Take 7 crystals of space group R-3m. Their band gap and effective hole mass were worked out with TPSS in VASP, and that is what the table shows. The starting point is a set of structures relaxed with r2SCAN, a different method from the one behind these results. Unlike the other columns, the mean atomic mass follows from the formula alone.

```
crystal  band gap (eV)  mean atomic mass (u)  hole mass (mₑ)
TaCuN2             0.5                  68.1           0.326
TaAgN2             0.9                  79.2           0.330
LiTaN2             1.4                  54.0           0.354
CdPbSe2            0.4                 119.4           0.373
HfTiO4             1.6                  48.4           0.639
ZrHfO4             3.6                  55.6           0.707
HfSnO4             2.5                  60.2           1.090
```

- Of all the crystals here, the band gap is largest for ZrHfO4 (3.6 eV) and smallest for CdPbSe2 (0.4 eV).
- There is a tendency here: where the effective hole mass is larger, the band gap is usually larger too.
- An exception is CdPbSe2: its effective hole mass is larger than that of TaAgN2 (0.373 mₑ against 0.330 mₑ), yet its band gap is smaller (0.4 eV against 0.9 eV).
- The mean band gap is 2.6 eV for the 3 crystals that contain oxygen and 0.8 eV for all the rest.